This table covers 9 crystals of space group I4mm that contain bromine and gives mean nearest-neighbour distance, lattice parameter c and density for each. The values come from PBEsol calculations run in GPAW.

```
crystal       mean nearest-neighbour distance (Å)  c (Å)  density (g/cm³)
BaBiBrO2                                     2.54  13.49             6.87
BaBiSe2Br                                    3.02  14.73             5.60
BaBiS2Br                                     2.91  14.30             5.19
Cs2PbI5Br                                    3.16  11.77             5.17
Cs2GeI5Br                                    2.97  11.45             4.91
Cs2SnI5Br                                    3.08  11.43             4.84
Cs2SnPbBrCl5                                 2.96  11.44             3.99
SrPBr                                        2.62  10.37             3.63
Cs2AlInBrCl5                                 2.70  10.89             3.62
```

Lattice parameter c and density go together, as a rule. A larger lattice parameter c mostly comes with a higher density. BaBiSe2Br and BaBiBrO2 go against this. BaBiSe2Br has the larger lattice parameter c (14.73 Å against 13.49 Å) but the lower density (5.60 g/cm³ against 6.87 g/cm³). The 3 crystals that contain bismuth have a mean lattice parameter c of 14.17 Å. The others average 11.22 Å. For Cs2GeI5Br 11.45 Å, Cs2SnI5Br 11.43 Å, Cs2PbI5Br 11.77 Å, the lattice parameter c shows no steady trend down the group.